Calculated volume per atom, density, minimum direct gap and formation energy of crystals of two elements

In this section I turn to 10 crystals of two elements. Their volume per atom, density, minimum direct gap and formation energy, as listed below, come from calculations with SCAN that I carried out in VASP.

```
crystal             volume per atom (Å³)  density (g/cm³)  minimum direct gap (eV)  formation energy (eV/atom)
GeO2 (I4_1/amd)                     10.4             5.59                     3.68                     -1.7874
Si3N4 (I-43d)                        9.5             3.50                     4.92                     -1.2458
SiO2 (R32)                          15.9             2.09                     6.33                     -3.0470
SiGe7 (P3m1)                        22.5             4.95                     0.24                      0.0190
Si5Ge7 (Pm)                         21.6             4.16                     0.71                      0.0191
AlSb (zinc blende)                  29.4             4.20                     1.83                     -0.2105
Sn3N4 (P6_3/m)                      16.6             5.88                     0.43                      0.2114
MgS (rock salt)                     17.4             2.69                     4.71                     -1.6952
B2O3 (P3_121)                        9.0             2.57                     7.55                     -2.6181
MoSi2 (P6_222)                      13.2             6.36                     0.74                     -0.4204
```

The highest density in the table belongs to MoSi2 and the lowest to SiO2. On the whole, crystals with a higher density have a smaller minimum direct gap, although there are exceptions. I note an exception in GeO2 and Si5Ge7. Although GeO2 has a higher density (5.59 g/cm³) than Si5Ge7 (4.16 g/cm³), its minimum direct gap of 3.68 eV is larger than the 0.71 eV found for Si5Ge7.